## Point defects in crystals that contain thallium: maximum gap near the Fermi level, change in volume per atom and distance to the site's neighbours

Here we have 6 point defects in crystals that contain thallium. For each one, the maximum gap near the Fermi level, change in volume per atom and distance to the site's neighbours were calculated with PBEsol in GPAW 26.7.0.

\begin{tabular}{lrrrrr}
\hline
crystal & crystal structure & defect & max. gap near the Fermi level (eV) & change in volume (\%) & mean distance to neighbours (Å) \\
\hline
TlPbI3 & Cmcm & 16.7\% Se & 1.868 & -6.5 & 2.9076 \\
VTl3Se4 & I-43m & 25\% As & 0.204 & -6.4 & 2.4275 \\
AlTlF4 & I4/mcm & O-doped, cell of 24 atoms & 3.023 & 0.3 & 1.8631 \\
Tl3AsS3 & R3m & P-doped, +1.6\% biaxial strain in the (0001) plane, cell of 28 atoms & 0.697 & -0.8 & 2.1305 \\
NaCa2TlI6 & Amm2 & Te-doped, cell of 30 atoms & 2.642 & -0.4 & 3.1704 \\
AlTlAsP & P3m1 & Pb-doped, cell of 36 atoms & 0.285 & 0.5 & 2.6747 \\
\hline
\end{tabular}

O-doped AlTlF4 has the largest maximum gap near the Fermi level here, 3.023 eV. VTl3Se4 with 25% As has the smallest, 0.204 eV. Now compare the maximum gap near the Fermi level with the change in volume per atom. In this table there is no clear relation between them.